The following table gives calculated volume per atom and density of states near the Fermi level for 8 crystals of space group P4/mmm. The calculations used r2SCAN+rVV10 and were carried out in VASP.

```
crystal	volume per atom (Å³)	DOS within 0.2 eV of the Fermi level (states/eV per atom)
NbFePb2O6	12.73	0.12
VWSi4	12.93	0.28
ZrTiC2	11.68	0.13
GaInSb2	25.80	0.58
ZnCdO2	11.94	0.06
InNiAu2	16.29	0.53
NbWMo2	16.16	0.45
AuPt	16.22	0.73
```

The largest volume per atom in the table belongs to GaInSb2, and the smallest volume per atom belongs to ZrTiC2. The table shows a positive tendency between volume per atom and density of states near the Fermi level. A larger volume per atom mostly comes with a higher density of states near the Fermi level.

A counterexample: NbFePb2O6 (volume per atom 12.73 Å³, density of states near the Fermi level 0.12 states/eV per atom) and ZrTiC2 (volume per atom 11.68 Å³, density of states near the Fermi level 0.13 states/eV per atom). The volume per atom of NbFePb2O6 is larger, yet its density of states near the Fermi level is lower. Compare NbWMo2 (volume per atom 16.16 Å³) with AuPt (volume per atom 16.22 Å³). The volume per atom is nearly the same, yet the density of states near the Fermi level is 0.45 states/eV per atom in one case and 0.73 states/eV per atom in the other.